For 13 crystals of two elements, the band gaps given here were computed with LDA, using GPAW with local orbitals. The geometries are taken from an earlier relaxation carried out with PBEsol. The mean atomic mass needs no calculation of this kind, since it is fixed by the formula of each crystal.

```
crystal    structure  mean atomic mass (u)  band gap (eV)
SnF2        P4_12_12                  52.2           3.08
SiC      zinc blende                  20.0           1.35
ZnTe        wurtzite                  96.5           1.18
SnS             Pnma                  75.4           0.62
SiGe     zinc blende                  50.4           0.56
CdSe        wurtzite                  95.7           0.41
GaAs     zinc blende                  72.3           0.32
Mg3Sb2         P-3m1                  63.3           0.00
GaAs       NiAs type                  72.3           0.00
Nb2Cu3        P4/nmm                  75.3           0.00
Be3Sb2         P-3m1                  54.1           0.00
ZrCu       CsCl type                  77.4           0.00
MnCo       CsCl type                  56.9           0.00
```

The band gap and the mean atomic mass show no clear relation in this table.

Calculated band gaps from LDA usually come out smaller than the measured values.